For 7 lead-doped crystals, the change in volume per atom, substitution energy and distance to the site's neighbours were calculated with PET-MAD-S 1.6. The calculations were done in UPET 0.3.1. The table shows the results.

```
crystal	crystal structure	defect	change in volume (%)	substitution energy (eV)	mean distance to neighbours (Å)
Sc6In2CN	Fm-3m	Pb-doped, cell of 40 atoms	0.041	0.061	3.205
Ti4AlGa3	Pmmm	Pb-doped, cell of 32 atoms	2.279	1.549	2.897
AlPd	CsCl type	Pb-doped, cell of 32 atoms	2.790	2.510	2.795
InSnO4	I-4m2	Pb-doped, cell of 30 atoms	1.699	2.686	2.153
Ti2Nb2CN3	I4/mmm	Pb-doped, cell of 32 atoms	2.771	7.065	2.290
HfTiCN	R3m	Pb-doped, cell of 28 atoms	2.712	7.804	2.404
ZrHfTi2N4	I4/mmm	Pb-doped, cell of 32 atoms	2.819	8.134	2.350
```

The table spans values of the distance to the site's neighbours from 2.153 Å to 3.205 Å. The top value is found for Pb-doped Sc6In2CN. The bottom value is found for Pb-doped InSnO4. The distance to the site's neighbours and the substitution energy seem to move in opposite directions. There may be exceptions to this. The trend does not hold for Pb-doped HfTiCN and Pb-doped InSnO4. Pb-doped HfTiCN has a distance to the site's neighbours of 2.404 Å, while Pb-doped InSnO4 has 2.153 Å. However, Pb-doped HfTiCN has a substitution energy of 7.804 eV, which is higher than the 2.686 eV of Pb-doped InSnO4.

All defects here carry no charge. The energies refer to atoms exchanged with the pure elements.